Table of calculated distance to the site's neighbours, change in volume per atom and maximum gap near the Fermi level: point defects in crystals that contain gallium

We calculate the distance to the site's neighbours, change in volume per atom and maximum gap near the Fermi level of 15 point defects in crystals that contain gallium with r2SCAN+rVV10, using the unnamed plane-wave code, and collect the values in the table below.

| crystal | crystal structure | defect | mean distance to neighbours (Å) | change in volume (%) | max. gap near the Fermi level (eV) |
|---|---|---|---|---|---|
| InGaZnO4 | R3m | Ge-doped, cell of 28 atoms | 1.87 | 1.2 | 1.6 |
| GaAlN2 | P3m1 | Si-doped, cell of 48 atoms | 2.20 | 3.4 | 0.3 |
| GaCdSbS | R3m | Hg-doped, cell of 28 atoms | 2.69 | 1.1 | 0.2 |
| GaCuSe2 | I-42d | As-doped, cell of 32 atoms | 2.60 | 1.5 | 0.6 |
| ZnAlGaO4 | Imma | Li-doped, cell of 28 atoms | 1.96 | -0.6 | 4.2 |
| Ga2Se3 | I4_1md | Cl-doped, cell of 40 atoms | 2.54 | -0.2 | 2.2 |
| NbGa2SbO8 | Cm | Sn-doped, cell of 48 atoms | 2.05 | 2.3 | 2.6 |
| GaCuS2 | I-42d | Hg-doped, cell of 32 atoms | 2.59 | 3.7 | 0.9 |
| Ga3B4P7 | I-4m2 | 16.7% Ge | 2.30 | -0.3 | 0.3 |
| GaTlSeS | P-6m2 | 12.5% Pb | 2.94 | 2.2 | 0.3 |
| Ga3InAs4 | Amm2 | Zn-doped, cell of 32 atoms | 2.41 | -1.8 | 0.5 |
| Al2GaAsP2 | I-4m2 | 25% Pb | 2.71 | 6.7 | 0.6 |
| Zn2GaCuS4 | I-42m | Ag-doped, cell of 32 atoms | 2.46 | 1.1 | 1.7 |
| Ga4GeO8 | C2/m | Se-doped, cell of 39 atoms | 2.40 | 2.0 | 2.6 |
| ZnGa2O4 | spinel | Ge-doped, cell of 28 atoms | 2.09 | 3.0 | 1.5 |

The change in volume per atom ranges from -1.8 % for Zn-doped Ga3InAs4 to 6.7 % for Al2GaAsP2 with 25% Pb. We find no clear link between the change in volume per atom and the distance to the site's neighbours in this set. Among the 3 crystals that contain aluminium, the mean change in volume per atom is 3.2 %, against 1.3 % for all other entries.